# Computed electron affinity and ionisation energy of films that contain arsenic

This file holds electron affinity and ionisation energy for 11 films that contain arsenic. The values come from rev-vdW-DF2 calculations run in CP2K 2026.2. Structure relaxation was done with PBE prior to the calculations listed here.

| crystal | crystal structure | film | electron affinity (eV) | ionisation energy (eV) |
|---|---|---|---|---|
| Al2GaSbAs2(11-20) | P3m1 | 6.3 Å | 5.0 | 5.2 |
| Na3AsS4(001) | P-42_1c | 14.4 Å | 4.4 | 6.1 |
| Ga5AsP4(010) | Cm | 3.9 Å | 3.7 | 5.5 |
| AlInAsP(11-20) | P3m1 | 4.1 Å | 3.8 | 5.7 |
| CaGa2As2(11-20) | R-3m | 8.1 Å | 3.7 | 3.9 |
| AlIn2AsP2(010) | Imm2 | 12.4 Å | 4.2 | 5.3 |
| Ga4InAs2P3(11-20) | R3m | 6.0 Å | 4.8 | 5.3 |
| Al2Ga2Sb3As(11-20) | R3m | 10.8 Å | 4.2 | 4.8 |
| In5As3P2(11-20) | R3m | 4.3 Å | 3.8 | 5.4 |
| TaNbAsP(010) | Imm2 | 3.4 Å | 5.0 | 5.1 |
| Al2In3Sb3As2(100) | Imm2 | 6.7 Å | 4.6 | 4.7 |

The highest ionisation energy belongs to Na3AsS4(001) (6.1 eV). The lowest ionisation energy belongs to CaGa2As2(11-20) (3.9 eV). The electron affinity does not follow the ionisation energy in any clear way in these data.